### Calculated volume per atom, formation energy and density of crystals of space group Cm

The values below are volume per atom, formation energy and density of 9 crystals of space group Cm, computed with rev-vdW-DF2 as implemented in VASP. Mean atomic masses are taken from the formulas, while all other values are calculated.

```
crystal    mean atomic mass (u)  volume per atom (Å³)  formation energy (eV/atom)  density (g/cm³)
Ta2W4C3N3                    98                  10.5                     −0.5961             15.4
Pt3GeO4                      90                  13.4                     −0.2493             11.2
NbW3Se4S4                    91                  19.6                     −0.8269              7.7
Bi5SbTe9                    154                  34.7                     −0.2063              7.4
GeBiSbTe4                   131                  31.9                     −0.1432              6.8
BaSn3O4                      70                  18.5                     −1.6615              6.3
CuSnO2                       54                  14.8                     −0.9314              6.0
GaIn7Se8                     94                  29.2                     −0.4855              5.3
ZrSn3S8                      59                  23.1                     −0.7776              4.2
```

The highest formation energy in the table belongs to GeBiSbTe4 (−0.1432 eV/atom), the lowest to BaSn3O4 (−1.6615 eV/atom). The mean atomic mass generally follows the formation energy: a higher formation energy mostly comes with a higher mean atomic mass. Against this tendency, Pt3GeO4 combines a higher formation energy than Ta2W4C3N3 (−0.2493 eV/atom against −0.5961 eV/atom) with a mean atomic mass that is lower (90 u against 98 u). A mean formation energy of −1.1235 eV/atom holds for the 3 crystals that contain tin, and a mean of −0.4179 eV/atom for all others.